## Point defects in crystals that contain selenium: maximum shift of a host atom, outward shift of the neighbours and maximum gap near the Fermi level

The table lists the maximum shift of a host atom, outward shift of the neighbours and maximum gap near the Fermi level of 16 point defects in crystals that contain selenium, calculated with GFN1-xTB in tblite 0.8.0.

| crystal | crystal structure | defect | max. shift of a host atom (Å) | mean outward shift of neighbours (Å) | max. gap near the Fermi level (eV) |
|---|---|---|---|---|---|
| WMoSeS3 | P3m1 | Se vacancy, cell of 23 atoms | 0.18 | -0.11 | 0.449 |
| W2MoSeS5 | – | S vacancy (site 3 of 5), sheet, cell of 26 atoms | 0.17 | -0.09 | 1.131 |
| WSe2 | – | Se vacancy, sheet, cell of 35 atoms | 0.21 | -0.09 | 1.319 |
| W2Se3S | P3m1 | Se vacancy (site 2 of 3), cell of 23 atoms | 0.10 | -0.08 | 0.279 |
| W4SeS7 | – | S vacancy (site 3 of 3), sheet, cell of 35 atoms | 0.16 | -0.07 | 1.396 |
| WMoSe3S | P3m1 | W-on-Mo antisite, cell of 24 atoms | 0.04 | -0.04 | 0.951 |
| W4Se3S5 | Cm | S-on-Se antisite (site 3 of 3), cell of 24 atoms | 0.02 | -0.02 | 1.653 |
| WSeS | P-6m2 | W vacancy (next to 6 S), cell of 35 atoms | 0.31 | -0.01 | 0.743 |
| W4Se5S3 | Pm | S-on-W antisite (site 2 of 4), cell of 24 atoms | 0.10 | 0.00 | 0.376 |
| W2MoSe2S4 | Cm | Se-on-S antisite (site 1 of 4), cell of 27 atoms | 0.02 | 0.01 | 1.425 |
| W2SeS3 | P3m1 | Se-on-W antisite (next to 6 S), cell of 24 atoms | 0.09 | 0.01 | 0.635 |
| MoSeS | P6_3mc | Se-on-S antisite, +1.5% biaxial strain in the (0001) plane, cell of 24 atoms | 0.02 | 0.02 | 1.170 |
| WMoSe2S2 | Cm | Mo-on-W antisite (next to 2 S and 4 Se), cell of 24 atoms | 0.03 | 0.03 | 0.944 |
| WMoSe4 | P-6m2 | Mo-on-W antisite, cell of 24 atoms | 0.03 | 0.03 | 1.133 |
| W4Se7S | P3m1 | S-on-W antisite (site 2 of 4), cell of 36 atoms | 0.23 | 0.04 | 0.355 |
| Pt4SeS7 | – | Pt vacancy (next to 6 S), sheet, cell of 35 atoms | 0.27 | 0.26 | 1.203 |

Here the maximum shift of a host atom shows no consistent relation to the outward shift of the neighbours. The outward shift of the neighbours is largest for the Pt vacancy in Pt4SeS7 (0.26 Å) and smallest for the Se vacancy in WMoSeS3 (-0.11 Å).